Table of calculated mean nearest-neighbour distance and density of states near the Fermi level for films with (101) faces

Calculations with PBEsol in VASP were carried out for 7 films with (101) faces. The table gives the resulting mean nearest-neighbour distance and density of states near the Fermi level.

```
crystal,crystal structure,film,mean nearest-neighbour distance (Å),DOS within 0.2 eV of the Fermi level (states/eV per atom)
PdPb2(101),I4/mcm,6.7 Å,2.7936,0.8
Cd2Hg3(101),–,"12 Å, Cd at the surface",3.0752,0.3
Co2B(101),I4/mcm,6.4 Å,2.0315,1.2
CuIr2(101),I4/mcm,7.1 Å,2.4871,1.1
FeNi(101),–,"10 Å, Fe at the surface",2.4454,0.9
RbFe2As2(101),I4/mmm,7.2 Å,2.5204,0.8
BaRu2BiAs(101),–,"8 Å, Bi at the surface",2.6165,1.0
```

Crystals with a larger mean nearest-neighbour distance tend to have a lower density of states near the Fermi level, although the relation is not strict. One departure from the trend concerns CuIr2(101) and FeNi(101). With a mean nearest-neighbour distance of 2.4871 Å, CuIr2(101) lies above FeNi(101) at 2.4454 Å, but its density of states near the Fermi level, 1.1 states/eV per atom, is higher than that of FeNi(101), 0.9 states/eV per atom.